Crystals that contain hafnium: volumes per atom

The table gives calculated volumes per atom for 14 crystals that contain hafnium. The calculations were done in GPAW 26.7.0 at the PBE+D3(BJ) level. The mean atomic mass in the table is not a calculated result, since it follows directly from the formula.

| crystal | structure | mean atomic mass (u) | volume per atom (Å³) |
|---|---|---|---|
| HfTiN2Cl2 | P2_1/m | 54 | 17.937 |
| HfReMo2S8 | P3m1 | 68 | 18.210 |
| HfW2MoS8 | P3m1 | 75 | 18.252 |
| HfMoS4 | Cm | 67 | 18.757 |
| HfReSe2S2 | P-6m2 | 98 | 20.566 |
| Hf3V2Se8S2 | P3m1 | 89 | 21.615 |
| Zr2HfS6 | C2/m | 61 | 21.662 |
| HfSeS | Cm | 97 | 22.964 |
| Hf3SnSe5S3 | P3m1 | 95 | 23.649 |
| Hf2SnSe4S2 | Cm | 95 | 24.103 |
| HfSe2 | P6_3/mmc | 112 | 24.140 |
| Hf2TeSe3 | P3m1 | 120 | 25.272 |
| Hf2TeSe3 | P2_1/m | 120 | 25.462 |
| HfTeS | C2/m | 113 | 25.694 |

When we compare the mean atomic mass with the volume per atom, we see that a higher mean atomic mass usually comes with a larger volume per atom. One case that goes against this is HfW2MoS8 compared with Zr2HfS6. With a mean atomic mass of 75 u against 61 u, HfW2MoS8 has the higher mean atomic mass, but its volume per atom of 18.252 Å³ is smaller than the 21.662 Å³ of Zr2HfS6.